# Crystals of space group P-4m2: elastic constant C33, shear modulus and volume per atom

Here are 10 crystals of space group P-4m2. The elastic constant C33, shear modulus and volume per atom in each row come from PBEsol calculations run in VASP 6.6.1.

```
crystal     C33 (GPa)  shear modulus (GPa)  volume per atom (Å³)
SiGeSn6          73.5                   26                 31.19
Mg2SeS           63.9                   16                 24.28
Ga3InAs4         97.1                   37                 24.01
Al3InP4         116.8                   42                 21.59
Al3CuAs2S2      108.2                   36                 20.40
ZrTiPd2Sn2      195.7                   57                 20.10
Al3CuP2S2       119.7                   39                 19.25
ZrHfSn2O8       222.1                   42                 13.99
AlInB2N4        467.3                  140                  8.97
GaBN2           503.0                  179                  8.36
```

The volume per atom ranges from 8.36 Å³ for GaBN2 up to 31.19 Å³ for SiGeSn6. Crystals with a higher elastic constant C33 mostly have a smaller volume per atom. Compare SiGeSn6 and Mg2SeS. The elastic constant C33 of SiGeSn6 is higher, 73.5 GPa against 63.9 GPa, but its volume per atom is larger: 31.19 Å³ against 24.28 Å³.

A calculation of this kind does not settle whether each crystal can be made. Several may exist only on paper.